This memo covers 9 crystals that contain lithium. Their band gaps come from PBE calculations run in CP2K 2026.2 and are given in the table that follows. Before these calculations, all structures had been relaxed with LDA. Do not count the mean atomic mass among the computed results. It is fixed by the formula.

| crystal | structure | mean atomic mass (u) | band gap (eV) |
|---|---|---|---|
| Li8SiO6 | P6_3cm | 12.0 | 5.1 |
| LiGaO2 | R-3m | 27.2 | 4.4 |
| LiTaO3 | R-3c | 47.2 | 3.5 |
| Li4TeSeO6 | P1 | 27.5 | 3.2 |
| LiNbO3 | R-3c | 29.6 | 2.6 |
| Li2MoSnO6 | R-3 | 32.5 | 2.4 |
| LiBiSe2 | P4mm | 93.5 | 0.0 |
| Li2AgAuSn2 | P-6m2 | 92.7 | 0.0 |
| LiFeS2 | P-3m1 | 31.7 | 0.0 |

Splitting the table by whether the crystals contain oxygen gives a mean band gap of 3.5 eV for those 6 crystals and 0.0 eV for the rest. The table shows an inverse tendency between band gap and mean atomic mass. A larger band gap mostly comes with a lower mean atomic mass. When LiTaO3 and LiNbO3 are compared, the tendency is reversed: LiTaO3 has the larger band gap, 3.5 eV against 2.6 eV, yet its mean atomic mass is higher, 47.2 u against 29.6 u.